### Calculated bulk modulus, minimum optical phonon frequency and Young's modulus for crystals of space group Pm

Here are calculated bulk modulus, minimum optical phonon frequency and Young's modulus for 9 crystals of space group Pm. The calculations were done with PET-OMat-S in UPET.

| crystal | bulk modulus (GPa) | min. optical phonon at Γ (cm⁻¹) | Young's modulus (GPa) |
|---|---|---|---|
| GaAuTeS | 15.82 | 25 | 20 |
| Mg3Zn2Cd3Se8 | 46.59 | 32 | 48 |
| TiCoNi2Ge4 | 116.75 | 79 | 85 |
| Si5Sn2Pb | 56.67 | 47 | 87 |
| ZrHf2N4 | 127.55 | 65 | 115 |
| Ti3Co2Pt2Si | 176.92 | 51 | 127 |
| Al4PN3 | 145.06 | 167 | 217 |
| Nb3CoNi4Si4 | 195.48 | 110 | 223 |
| Zr3MoSi4 | 151.88 | 139 | 229 |

Minimum optical phonon frequency ranges from 25 cm⁻¹ for GaAuTeS up to 167 cm⁻¹ for Al4PN3. Where the minimum optical phonon frequency is higher, the Young's modulus is usually higher too. TiCoNi2Ge4 does not fit the trend. Compared with Ti3Co2Pt2Si, its minimum optical phonon frequency is higher (79 cm⁻¹ against 51 cm⁻¹), while its Young's modulus is lower (85 GPa against 127 GPa).